Table of shear modulus, formation energy, transverse speed of sound and bulk modulus, crystals that contain beryllium

Calculations with LDA in VASP gave the shear modulus, formation energy, transverse speed of sound and bulk modulus shown here. The set covers 10 crystals that contain beryllium.

```
crystal,structure,shear modulus (GPa),formation energy (eV/atom),transverse speed of sound (km/s),bulk modulus (GPa)
BeGeN2,I-42d,148,-0.92,5.444,213.4
Be5Pt,F-43m,176,-0.49,4.755,184.2
Be5Co,F-43m,147,-0.21,6.256,164.2
Be5Pd,F-43m,146,-0.34,5.462,163.3
BePbN2,I-42d,82,-0.15,3.066,153.2
Be2CuAs2,P-3m1,39,0.06,2.630,101.9
MgBe2As2,P-3m1,50,-0.35,3.468,84.8
CaBe2As2,P-3m1,52,-0.67,3.544,80.1
Be3CdSe3S,R3m,38,-0.74,2.854,78.7
BeCdSeS,P3m1,29,-0.71,2.445,70.5
```

In most cases, where the shear modulus is higher, the transverse speed of sound is higher. Not all pairs follow the trend. Be5Pt has a higher shear modulus than Be5Co (176 GPa vs. 147 GPa). Its transverse speed of sound is lower, though: 4.755 km/s vs. 6.256 km/s. Of all entries, Be5Co shows the highest transverse speed of sound, 6.256 km/s. At the other end is BeCdSeS, with 2.445 km/s.